Calculated values of the volume per atom, Fermi velocity and density are reported here for 10 crystals of two elements. All calculations were carried out in Quantum ESPRESSO at the PW91 level.

\begin{tabular}{lrrrr}
\hline
crystal & structure & volume per atom (Å³) & mean Fermi velocity (×10⁵ m/s) & density (g/cm³) \\
\hline
TiAl3 & I4/mmm & 15.9 & 4.55 & 3.357 \\
TaW & R-3m & 17.6 & 5.63 & 17.235 \\
TaP & WC type & 15.9 & 4.08 & 11.032 \\
WN & WC type & 10.4 & 7.01 & 15.857 \\
Mg3Sn & Cu3Au type & 22.7 & 9.55 & 3.511 \\
LiAl & Fd-3m & 16.2 & 5.51 & 1.742 \\
YSe & rock salt & 24.0 & 8.11 & 5.818 \\
SiC & WC type & 9.2 & 10.65 & 3.624 \\
VN & WC type & 8.6 & 2.42 & 6.269 \\
HfN & WC type & 12.1 & 3.35 & 13.232 \\
\hline
\end{tabular}

The density does not follow the Fermi velocity in any clear way here.

The volumes given by PW91 usually exceed measured values slightly. As a result, the densities are slightly too low.